The following data cover 7 crystals of four elements. Their minimum direct gaps were calculated with optB88-vdW, using VASP 6.6.1. All crystal structures were relaxed beforehand with HSE06. Unlike the other values, the mean atomic mass is fixed by the formula and was not calculated.

```
crystal,minimum direct gap (eV),mean atomic mass (u)
CdCu2SiTe4 (I-42m),0.35,97
ZnAl4As4Se (R3m),1.52,55
MgAl4As4Se (R3m),1.62,51
Lu3Si5N9O (Pbcm),3.21,45
ScAlIn2O6 (C2/m),1.74,40
ScAlGa2O6 (C2/m),1.96,31
Y3Si5N9O (Pbcm),3.06,31
```

At 3.21 eV, the minimum direct gap of Lu3Si5N9O is the largest in the table. The minimum direct gap of CdCu2SiTe4, at 0.35 eV, is the smallest. There is a general tendency for a higher mean atomic mass to be accompanied by a smaller minimum direct gap. Lu3Si5N9O is an exception: its mean atomic mass is higher than that of ScAlGa2O6 (45 u against 31 u), yet its minimum direct gap is larger (3.21 eV against 1.96 eV).